Each row gives one of 14 crystals that contain selenium, with the bulk modulus, Debye temperature and band gap calculated with r2SCAN in VASP. Such calculations leave open whether all of these crystals can be made. Several are known only on paper.

| crystal | bulk modulus (GPa) | elastic Debye temperature (K) | band gap (eV) |
|---|---|---|---|
| SnSe (rock salt) | 53.7 | 253.07 | 0.0 |
| VSe (WC type) | 144.2 | 497.38 | 0.0 |
| HfSe2 (Pca2_1) | 86.0 | 263.17 | 1.1 |
| Cd2TeSe (I-42d) | 46.0 | 171.20 | 1.0 |
| In2CuBiSe2 (I-4m2) | 49.6 | 185.92 | 0.0 |
| CaSn3Se4 (Pm-3m) | 53.0 | 259.10 | 0.0 |
| Pb4Te3Se (Pmmm) | 44.0 | 187.31 | 0.7 |
| SiSe2 (I-42d) | 24.7 | 233.40 | 2.9 |
| VSe (Cmcm) | 85.2 | 371.95 | 1.1 |
| GaInCu2Se4 (I-4) | 64.1 | 256.31 | 0.3 |
| Ag6AsPSe8 (Pm) | 40.2 | 164.19 | 0.5 |
| Ge4TeSe3 (Cmmm) | 59.7 | 327.22 | 0.0 |
| Ca5Se4S (Immm) | 53.6 | 361.57 | 2.5 |
| Sn2Te3Se (R-3m) | 27.4 | 146.10 | 0.0 |

In most cases, a crystal with a higher Debye temperature also has a higher bulk modulus. SiSe2 runs against this: its Debye temperature is higher than that of Cd2TeSe (233.40 K against 171.20 K), yet its bulk modulus is lower (24.7 GPa against 46.0 GPa).